Here are 9 crystals of space group Imm2 that contain phosphorus. Their minimum direct gap and mean nearest-neighbour distance were calculated with LDA in CP2K 2026.2. Mean atomic mass comes straight from the formula, not from the calculations. Keep in mind that this type of calculation doesn't establish that every crystal listed can be made. Some are hypothetical.

```
crystal,minimum direct gap (eV),mean nearest-neighbour distance (Å),mean atomic mass (u)
P3N5,3.05,1.66,20.4
In3AsP2,0.17,2.54,80.2
Al2GaAs2P,1.71,2.38,50.8
Ga3Sb2P,0.17,2.44,80.6
AlIn2SbP2,0.32,2.51,73.4
Al3P2N,0.24,2.05,26.2
AlGa2P3,1.87,2.34,43.2
Al3SbP2,0.66,2.39,44.1
AlGaInP3,1.40,2.38,50.7
```

Split the table: the 3 crystals that contain antimony average 0.38 eV in minimum direct gap, the others 1.41 eV. A larger mean nearest-neighbour distance usually goes with a smaller minimum direct gap. One exception is Al2GaAs2P. Its mean nearest-neighbour distance is larger than that of Al3P2N (2.38 Å vs 2.05 Å), but its minimum direct gap is larger (1.71 eV vs 0.24 eV).